For 17 crystals of space group Pm-3m, we calculated volume per atom and density with RPBE, using VASP. The results are given in the following table. The mean atomic mass listed in the table is not a calculated result. It follows directly from the chemical formula.

| crystal | volume per atom (Å³) | mean atomic mass (u) | density (g/cm³) |
|---|---|---|---|
| Cu | 14.55 | 64 | 7.25 |
| Ti3AlC | 14.90 | 37 | 4.07 |
| V | 15.10 | 51 | 5.60 |
| Pd3PbC | 16.19 | 108 | 11.05 |
| Rh | 16.69 | 103 | 10.24 |
| Pt | 18.41 | 195 | 17.60 |
| Zn | 19.20 | 65 | 5.65 |
| Al | 20.50 | 27 | 2.19 |
| Nb | 20.60 | 93 | 7.49 |
| As | 20.71 | 75 | 6.01 |
| Ag | 21.96 | 108 | 8.16 |
| Hf | 25.54 | 178 | 11.61 |
| Ca3AsP | 31.41 | 45 | 2.39 |
| Pb | 35.80 | 207 | 9.61 |
| La | 38.89 | 139 | 5.93 |
| Na | 44.17 | 23 | 0.86 |
| Sr | 62.45 | 88 | 2.33 |

The highest density in the table belongs to Pt, at 17.60 g/cm³, and the lowest to Na, at 0.86 g/cm³. There is a general tendency for the density to be higher in crystals whose mean atomic mass is higher. An exception is found in La and Rh. The mean atomic mass is 139 u for La and 103 u for Rh, so La has the higher mean atomic mass, while its density, 5.93 g/cm³, is lower than that of Rh, 10.24 g/cm³. La is less dense than Rh even though its atoms are heavier. The reason is that they take up more room, with a volume per atom of 38.89 Å³ against 16.69 Å³, and density is the mean atomic mass divided by the volume per atom.